## Calculated Young's modulus, density and bulk modulus of crystals of space group Cm that contain nitrogen

The table below lists the Young's modulus, density and bulk modulus of 10 crystals of space group Cm that contain nitrogen, calculated with PET-OMat-S in UPET 0.3.1.

| crystal | Young's modulus (GPa) | density (g/cm³) | bulk modulus (GPa) |
|---|---|---|---|
| ScAl2B5N8 | 297.8 | 3.4 | 245.0 |
| YAl2GaN4 | 161.8 | 4.4 | 147.6 |
| YScAl3N5 | 289.0 | 4.5 | 182.7 |
| ZrTi7N4 | 286.3 | 5.2 | 190.9 |
| Si3Ge2SnN8 | 429.1 | 5.5 | 224.5 |
| SiGe2Sn3N8 | 302.1 | 6.5 | 180.9 |
| Nb4C4N | 361.5 | 6.6 | 226.0 |
| Zr2Hf2NbN5 | 316.1 | 9.9 | 253.4 |
| AlWN2 | 380.9 | 10.3 | 281.0 |
| TaW5N6 | 389.2 | 15.7 | 357.5 |

Crystals with a higher Young's modulus mostly have a higher density as well. One case against the tendency: Si3Ge2SnN8, with a higher Young's modulus than Zr2Hf2NbN5 (429.1 GPa against 316.1 GPa), has a density of 5.5 g/cm³, which is lower than the 9.9 g/cm³ of Zr2Hf2NbN5.

Likewise, the pair of ScAl2B5N8 and ZrTi7N4 does not follow the pattern, since ScAl2B5N8 has the higher Young's modulus (297.8 GPa against 286.3 GPa) while its density (3.4 g/cm³) is lower than that of ZrTi7N4 (5.2 g/cm³). Among these crystals, the highest density belongs to TaW5N6, at 15.7 g/cm³, and the lowest to ScAl2B5N8, at 3.4 g/cm³.